Sulfur-doped crystals: calculated density of states near the Fermi level, maximum atomic spin moment and distance to the site's neighbours

The table lists the density of states near the Fermi level, maximum atomic spin moment and distance to the site's neighbours of 7 sulfur-doped crystals, calculated with PBEsol in VASP 6.6.1.

| crystal | crystal structure | defect | DOS within 0.4 eV of the Fermi level (states/eV per atom) | max. spin moment of an atom (μB) | mean distance to neighbours (Å) |
|---|---|---|---|---|---|
| MgCr5Se8 | F-43m | S-doped, cell of 28 atoms | 0.3 | 3.5 | 2.41 |
| Ti2CrCN2 | P-3m1 | S-doped, cell of 24 atoms | 0.4 | 2.2 | 2.31 |
| Ti3CrN4 | P4/mmm | S-doped, cell of 32 atoms | 0.4 | 2.2 | 2.30 |
| Mn2P | P-62m | S-doped, cell of 27 atoms | 0.9 | 2.5 | 2.25 |
| Mn6Ni16P7 | Fm-3m | S-doped, cell of 29 atoms | 0.5 | 3.4 | 2.18 |
| MnN | zinc blende | S-doped, cell of 32 atoms | 1.0 | 1.3 | 2.18 |
| Fe3N | P6_322 | S-doped, cell of 24 atoms | 1.0 | 2.0 | 2.10 |

Crystals with a larger maximum atomic spin moment tend to have a lower density of states near the Fermi level. S-doped Mn2P and S-doped Ti2CrCN2 depart from this tendency. S-doped Mn2P has the larger maximum atomic spin moment (2.5 μB against 2.2 μB), yet its density of states near the Fermi level (0.9 states/eV per atom) is higher than that of S-doped Ti2CrCN2 (0.4 states/eV per atom). The 4 crystals that contain nitrogen have a mean maximum atomic spin moment of 1.9 μB, the others one of 3.1 μB.